## Point defects in crystals that contain copper: calculated density of states near the Fermi level, distance to the site's neighbours and change in volume per atom

For 7 point defects in crystals that contain copper, the density of states near the Fermi level, distance to the site's neighbours and change in volume per atom were calculated with r2SCAN using the unnamed plane-wave code, and the results are given below.

```
crystal,crystal structure,defect,DOS within 0.4 eV of the Fermi level (states/eV per atom),mean distance to neighbours (Å),change in volume (%)
SrCuP,P6_3/mmc,"Sn-doped, cell of 24 atoms",0.14,2.552,3.8
NaCu2,cubic Laves,"La-doped, cell of 24 atoms",0.34,3.069,2.8
CuSn,NiAs type,6.25% In,0.28,2.716,-0.1
Ni4CuAuSn2,R-3m,"Cd-doped, cell of 32 atoms",0.55,2.794,-0.2
Mg6CuSb,Amm2,2.08% In,0.33,3.123,-0.3
NiCu2SnSe4,I-4,"Ga-doped, cell of 32 atoms",0.64,2.440,-1.6
Cu5Au3Sn8,P2/m,12.5% Ga,0.33,2.695,-2.3
```

In this table, distance to the site's neighbours and change in volume per atom show no clear relation. The distance to the site's neighbours ranges from 2.440 Å for Ga-doped NiCu2SnSe4 to 3.123 Å for Mg6CuSb with 2.08% In. The 4 crystals that contain tin have a mean distance to the site's neighbours of 2.661 Å, the others a mean of 2.915 Å.